## Computed electron affinity, ionisation energy and minimum direct gap across films that contain phosphorus

The table lists the electron affinity, ionisation energy and minimum direct gap of 8 films that contain phosphorus, calculated with r2SCAN in VASP 6.6.1. Before these calculations, all structures had been relaxed with PBEsol.

| crystal | crystal structure | film | electron affinity (eV) | ionisation energy (eV) | minimum direct gap (eV) |
|---|---|---|---|---|---|
| K4HgP2(11-20) | R-3m | 8.4 Å | 2.1 | 2.8 | 0.69 |
| In2PN(11-20) | R3m | 3.8 Å | 3.8 | 5.6 | 1.96 |
| Al2PN(11-20) | R3m | 6.9 Å | 3.7 | 5.5 | 1.80 |
| AlPS4(100) | I-4 | 8.3 Å | 4.4 | 6.7 | 2.49 |
| Mg3P2(11-20) | P-3m1 | 12.4 Å | 3.0 | 4.5 | 1.43 |
| AlP(110) | – | 12 Å, P at the surface | 4.5 | 6.0 | 1.96 |
| In3SbAsP(010) | Imm2 | 8.7 Å | 3.9 | 4.9 | 0.98 |
| B2PN(11-20) | R3m | 7.2 Å | 4.7 | 5.1 | 1.12 |

At 6.7 eV, the ionisation energy of AlPS4(100) is the highest in the set, and at 2.8 eV, that of K4HgP2(11-20) is the lowest. Where the minimum direct gap is larger, the ionisation energy is usually higher too. The tendency fails for Mg3P2(11-20) and In3SbAsP(010). Although Mg3P2(11-20) has the larger minimum direct gap, 1.43 eV against 0.98 eV, its ionisation energy of 4.5 eV is lower than the 4.9 eV of In3SbAsP(010). A mean ionisation energy of 6.1 eV holds for the 3 crystals that contain aluminium. The remaining ones average 4.6 eV.